### Films with (110) faces that contain arsenic, calculated band gap and ionisation energy

The table lists the band gap and ionisation energy of 6 films with (110) faces that contain arsenic, as calculated with r2SCAN in GPAW. All structures had been relaxed beforehand, with PBEsol.

| crystal | crystal structure | film | band gap (eV) | ionisation energy (eV) |
|---|---|---|---|---|
| In2SbAs(110) | – | 9 Å, Sb at the surface | 0.90 | 4.643 |
| Al7Sb2As5(110) | – | 14 Å, Sb at the surface | 0.52 | 4.941 |
| InAs(110) | zinc blende | 10.7 Å | 0.99 | 5.098 |
| CdGeAs2(110) | I-42d | 12.6 Å | 0.80 | 5.212 |
| GaAs(110) | zinc blende | 8.0 Å | 1.29 | 5.242 |
| AlAs(110) | zinc blende | 16.1 Å | 1.31 | 5.636 |

Among the listed crystals, the ionisation energy is highest for AlAs(110), at 5.636 eV, and lowest for In2SbAs(110), at 4.643 eV. Crystals with a higher ionisation energy tend to have a larger band gap as well.

An exception is found for Al7Sb2As5(110) and In2SbAs(110): the ionisation energy of Al7Sb2As5(110) is higher (4.941 eV against 4.643 eV), yet its band gap is smaller (0.52 eV against 0.90 eV). The ionisation energy of CdGeAs2(110), 5.212 eV, is close to that of GaAs(110), 5.242 eV. The band gap, however, is 0.80 eV for CdGeAs2(110) and 1.29 eV for GaAs(110).